Crystals of space group I-4m2 that contain selenium: formation energy, density and mean nearest-neighbour distance

We calculated formation energy, density and mean nearest-neighbour distance for 17 crystals of space group I-4m2 that contain selenium with PET-MAD-S 1.6, using UPET. The table gives the results. The mean atomic mass is derived from the formula rather than computed.

| crystal | mean atomic mass (u) | formation energy (eV/atom) | density (g/cm³) | mean nearest-neighbour distance (Å) |
|---|---|---|---|---|
| In2CdSe4 | 93.99 | -0.561 | 6.2 | 2.664 |
| Zn4CdSe5 | 76.88 | -0.843 | 5.4 | 2.477 |
| Zn5TeSe4 | 77.04 | -0.805 | 5.4 | 2.480 |
| CdHg4Se5 | 130.96 | -0.359 | 7.3 | 2.676 |
| Li2InSbSe4 | 70.79 | -0.820 | 5.3 | 2.778 |
| Mg3SeS2 | 36.00 | -1.603 | 2.5 | 2.479 |
| InGeBiSe4 | 101.76 | -0.311 | 6.4 | 2.713 |
| Mg2Zn3SeS4 | 45.20 | -1.227 | 3.5 | 2.389 |
| Zn3Te2Se | 88.39 | -0.670 | 5.5 | 2.564 |
| In2SnSe4 | 94.89 | -0.501 | 6.0 | 2.674 |
| ScBSe3 | 58.54 | -0.806 | 4.7 | 2.328 |
| Mg3Te2Se | 67.85 | -1.198 | 3.6 | 2.700 |
| Cd5SeS4 | 76.93 | -0.812 | 4.9 | 2.558 |
| MgHg4Te3Se2 | 136.74 | -0.456 | 7.0 | 2.741 |
| MgHg4Se5 | 122.15 | -0.495 | 7.0 | 2.651 |
| TlAuSe2 | 139.82 | 0.010 | 9.1 | 2.727 |
| Zn2CdSeS2 | 64.38 | -0.896 | 4.8 | 2.404 |

The mean nearest-neighbour distance and the mean atomic mass largely follow each other: a larger mean nearest-neighbour distance usually comes with a higher mean atomic mass. An exception: the mean nearest-neighbour distance of Li2InSbSe4 is larger than that of MgHg4Se5 (2.778 Å against 2.651 Å), whereas its mean atomic mass is lower (70.79 u against 122.15 u). The mean nearest-neighbour distance ranges from 2.328 Å for ScBSe3 to 2.778 Å for Li2InSbSe4.